This data set contains 12 point defects in crystals that contain mercury. For each, UPET with PET-OMAD-S provides the calculated substitution energy and distance to the site's neighbours.

```
crystal       crystal structure                      defect  substitution energy (eV)  mean distance to neighbours (Å)
Cu2HgGeS4                Pmn2_1  Ga-doped, cell of 32 atoms                      -0.7                             2.28
HgPd                     P4/mmm  Ga-doped, cell of 32 atoms                      -0.6                             2.82
CdHgTeSe                    R3m  Al-doped, cell of 28 atoms                      -0.4                             2.58
ZnHgS2                   P6_3mc  Cl-doped, cell of 32 atoms                       0.1                             2.74
Cu3HgC                     R-3m  In-doped, cell of 35 atoms                       0.1                             2.80
HgPt2Se3                  P-3m1  Li-doped, cell of 36 atoms                       0.2                             2.53
Ag2HgSnSe2S2                 C2  Te-doped, cell of 32 atoms                       0.3                             2.77
SrHg                  CsCl type  Ga-doped, cell of 32 atoms                       0.5                             3.37
Cu2HgSnS4                 I-42m  Au-doped, cell of 32 atoms                       0.6                             2.45
Hg4Te3S                   I-42m   P-doped, cell of 32 atoms                       0.9                             2.45
HgSe                zinc blende   P-doped, cell of 54 atoms                       1.0                             2.44
CdHgS2                     P3m1  As-doped, cell of 36 atoms                       1.4                             2.53
```

Ga-doped Cu2HgGeS4 shows the smallest distance to the site's neighbours (2.28 Å), while Ga-doped SrHg shows the largest (3.37 Å). In these data, the substitution energy does not follow the distance to the site's neighbours in any clear way.